# Volume per atom and band gap on the k-point mesh of crystals that contain lithium

For 12 crystals that contain lithium, the table gives the volume per atom and band gap on the k-point mesh as calculated with PBE+U in VASP 6.6.1. Zero stands for any gap under 0.1 eV.

```
crystal               volume per atom (Å³)  gap on the k-point mesh (eV)
Li4VReO6 (C2/c)                       9.27                           0.0
Li4Eu3TmSn4 (P6_3mc)                 26.29                           0.0
Li2Mn6HgO12 (P-3)                    10.40                           0.0
Ba2LiMn3O6 (Fmmm)                    14.65                           0.2
Li2VMn3O8 (Cmc2_1)                   10.32                           0.6
KLi2MnO3 (Cmcm)                      12.80                           1.0
LiMn3CrO8 (R3m)                      10.99                           1.4
Li5NiF8 (C2/m)                       10.21                           1.8
KLiCoO2 (C2/m)                       13.21                           2.0
Li5Fe5Ni2O12 (C2)                     9.23                           2.1
Li2AlFeO4 (Pc)                       10.95                           3.1
Li2FeSiO4 (Pmn2_1)                   10.67                           3.2
```

At 26.29 Å³, the volume per atom of Li4Eu3TmSn4 is the largest in the table. At 9.23 Å³, that of Li5Fe5Ni2O12 is the smallest. In this table, band gap on the k-point mesh and volume per atom show no clear relation.